For 12 point defects in crystals that contain silver, defect formation energy and maximum shift of a host atom were computed at the SevenNet-0 level with SevenNet, as listed below.

\begin{tabular}{lrrrr}
\hline
crystal & crystal structure & defect & defect formation energy (eV) & max. shift of a host atom (Å) \\
\hline
Li3Ga2Ag3 & P-6m2 & Ga vacancy (site 2 of 2), cell of 23 atoms & 0.9 & 0.09 \\
Sr2AgAuP2 & P-6m2 & Ag vacancy, cell of 23 atoms & 0.4 & 0.16 \\
InAgPt3O8 & R3m & O vacancy (site 4 of 4), cell of 25 atoms & 1.9 & 0.22 \\
AgCl & rock salt & Ag interstitial, cell of 33 atoms & 1.7 & 0.49 \\
AlAgTeSe & I2\_12\_12\_1 & Ag vacancy, cell of 31 atoms & 0.2 & 0.26 \\
Al3CuAg & P3m1 & Cu-on-Ag antisite, cell of 30 atoms & -0.3 & 0.19 \\
InAg6Sn & Pmm2 & Ag vacancy (site 4 of 4), cell of 31 atoms & 0.4 & 0.18 \\
BaGa6Ag & P4/mmm & N interstitial, cell of 33 atoms & 0.3 & 0.43 \\
InAgGeSe4 & I-4 & Ag vacancy, cell of 34 atoms & 0.6 & 0.15 \\
CuAgAs2S2 & Pmn2\_1 & Cu-on-Ag antisite, cell of 24 atoms & -0.3 & 0.23 \\
BaAgAs & P6\_3/mmc & As vacancy, cell of 23 atoms & 2.0 & 0.23 \\
KAgMo2C2 & P-6m2 & Mo vacancy, cell of 23 atoms & 2.7 & 0.20 \\
\hline
\end{tabular}

Maximum shift of a host atom and defect formation energy look unrelated across these entries. Defect energies are for neutral defects, with atoms exchanged with the pure elements.